## Calculated elastic constant C13, elastic constant C33, volume per atom and Debye temperature for crystals that contain indium

Using MACE with MACE-MPA-0, we calculated the elastic constant C13, elastic constant C33, volume per atom and Debye temperature for 13 crystals that contain indium. The table shows what came out. It is worth keeping in mind that such calculations cannot tell us whether each of these crystals can be made, and a few exist only on paper.

```
crystal             C13 (GPa)  C33 (GPa)  volume per atom (Å³)  elastic Debye temperature (K)
Al3InO6 (R3)           105.36      338.7                   9.7                         725.94
ScInO3 (R3c)           103.87      234.2                  12.6                         516.64
GaInO3 (R3c)            95.30      229.1                  11.4                         481.26
YScIn2N4 (R-3m)         67.81      209.5                  13.1                         473.33
ScAlIn2O6 (P4/mmm)      75.55      241.1                  12.0                         448.89
AlGaIn2P4 (P-42m)       63.88      114.9                  23.6                         359.73
In2Ni3Sn (P6/mmm)       50.33      202.2                  17.5                         316.40
Mg14InSb (P-6m2)        28.07       66.6                  22.9                         285.04
InSnPS6 (R3)            23.53       71.1                  21.3                         275.99
GaIn4As4P (I-4m2)       47.88       75.4                  27.9                         236.40
InBiSbAs (R3m)          40.18       53.0                  28.3                         137.18
LaInRh2Pb (I4mm)        74.44      114.9                  23.6                         136.57
In4SiPb (R3m)           30.94       35.9                  28.3                          93.08
```

The highest elastic constant C33 belongs to Al3InO6 (338.7 GPa). The lowest elastic constant C33 belongs to In4SiPb (35.9 GPa). Crystals with a higher elastic constant C13 mostly have a higher elastic constant C33 as well. InBiSbAs and InSnPS6 go against this. Although InBiSbAs has the higher elastic constant C13 of the two, 40.18 GPa against 23.53 GPa, its elastic constant C33 is lower, 53.0 GPa against 71.1 GPa. With elastic constants C13 of 75.55 GPa and 74.44 GPa, ScAlIn2O6 and LaInRh2Pb are nearly alike in this respect, yet the elastic constant C33 of ScAlIn2O6 is 241.1 GPa and that of LaInRh2Pb is 114.9 GPa.